Crystals of two elements: shear modulus and elastic constant C13

The shear modulus and elastic constant C13 listed here for 13 crystals of two elements are calculated values (r2SCAN+rVV10, VASP).

```
crystal  structure  shear modulus (GPa)  C13 (GPa)
HfB2        P6/mmm               258.70      129.7
TaB2        P6/mmm               205.81      210.2
MoSi2       P6_222               166.90      131.3
Al2Ru       I4/mmm               139.47      120.5
WO3         P4/nmm               100.83       95.0
InN       wurtzite                55.61       94.3
Zr2Pd       I4/mmm                52.72      109.3
BP           P-6m2                46.92       -1.1
Ag3Pd        P-6m2                40.78       83.9
PtS2     CdI2 type                35.15       27.2
InSb      wurtzite                21.83       23.3
SnSe2    CdI2 type                19.78       12.7
PdBi2       I4/mmm                16.45       45.6
```

Of all entries, HfB2 reaches the highest shear modulus, 258.70 GPa, while PdBi2 has the lowest shear modulus, 16.45 GPa. Crystals with a higher elastic constant C13 tend to have a higher shear modulus. Not every pair fits. Although the elastic constant C13 of PdBi2 is higher than that of BP (45.6 GPa, -1.1 GPa), its shear modulus, 16.45 GPa, is lower than the 46.92 GPa of BP. The 3 crystals that contain boron have a mean shear modulus of 170.48 GPa, the others one of 64.95 GPa.